## Calculated mean nearest-neighbour distance and density of crystals that contain silver

Calculations with r2SCAN in VASP 6.6.1 supply the mean nearest-neighbour distance and density of 12 crystals that contain silver, and these values make up the table below. The column of mean atomic masses is derived from the formulas and not from the calculations.

```
crystal         structure  mean nearest-neighbour distance (Å)  mean atomic mass (u)  density (g/cm³)
AgBi            rock salt                                2.951                 158.4            10.23
LiCdAg2           Heusler                                2.830                  83.8             7.97
Al3Ag            P6_3/mmc                                2.639                  47.2             4.38
TaAg3              P4/mmm                                2.774                 126.1            11.83
In2Ag2TeS3             C2                                2.544                  83.6             5.21
Ag2S                 Cmcm                                2.443                  82.6             6.73
InAgPb2             P-6m2                                2.921                 159.3             9.38
Ga3Ag2Sn             C2/m                                2.866                  90.6             7.88
GaAgHg2Te4          I-42m                                2.715                 136.1             6.84
GaAgTe2            I4/mcm                                2.811                 108.2             6.72
Ca2InAgSe4          I-42m                                2.676                  77.3             4.05
Ti3CuAgP6TeO24         R3                                1.624                  28.1             3.60
```

In most cases, the crystals whose mean atomic mass is higher are also those whose density is higher. The tendency does not hold in every case. Compare InAgPb2 and TaAg3: the former has the higher mean atomic mass (159.3 u against 126.1 u), but its density is lower (9.38 g/cm³ against 11.83 g/cm³). The lower density of InAgPb2 compared with TaAg3, despite its heavier atoms, is explained entirely by the space the atoms occupy. For InAgPb2 the volume per atom is 28.19 Å³, and for TaAg3 it is 17.71 Å³. A second exception is found in GaAgHg2Te4 and LiCdAg2: GaAgHg2Te4 has the higher mean atomic mass (136.1 u against 83.8 u), yet its density of 6.84 g/cm³ is lower than that of LiCdAg2, which is 7.97 g/cm³. The atoms of GaAgHg2Te4 occupy 33.05 Å³ each, compared with 17.45 Å³ for those of LiCdAg2. This difference in volume is what makes GaAgHg2Te4 less dense than LiCdAg2, even though its atoms are heavier on average. The density ranges from 3.60 g/cm³ for Ti3CuAgP6TeO24 to 11.83 g/cm³ for TaAg3.